The calculations used RPBE in the unnamed plane-wave code and cover 6 crystals with the fcc structure. For each, the table gives the lattice parameter a, bulk modulus, density of states near the Fermi level and longitudinal speed of sound.

| crystal | a (Å) | bulk modulus (GPa) | DOS within 0.2 eV of the Fermi level (states/eV per atom) | longitudinal speed of sound (km/s) |
|---|---|---|---|---|
| Au | 4.20 | 121.47 | 0.3 | 2.838 |
| Pd | 3.98 | 147.88 | 2.3 | 4.219 |
| Ru | 3.83 | 291.01 | 1.1 | 6.686 |
| Cu | 3.67 | 125.34 | 0.3 | 4.698 |
| Co | 3.55 | 186.64 | 1.2 | 5.971 |
| Ni | 3.55 | 179.61 | 1.7 | 5.878 |

Of all crystals listed, Ru has the highest longitudinal speed of sound (6.686 km/s), while Au has the lowest longitudinal speed of sound (2.838 km/s). On the whole, the longitudinal speed of sound and the bulk modulus rise together, with a higher longitudinal speed of sound mostly matching a higher bulk modulus. A departure from this pattern appears for Cu and Pd. The longitudinal speed of sound is higher for Cu (4.698 km/s) than for Pd (4.219 km/s), yet the bulk modulus is lower for Cu (125.34 GPa) than for Pd (147.88 GPa).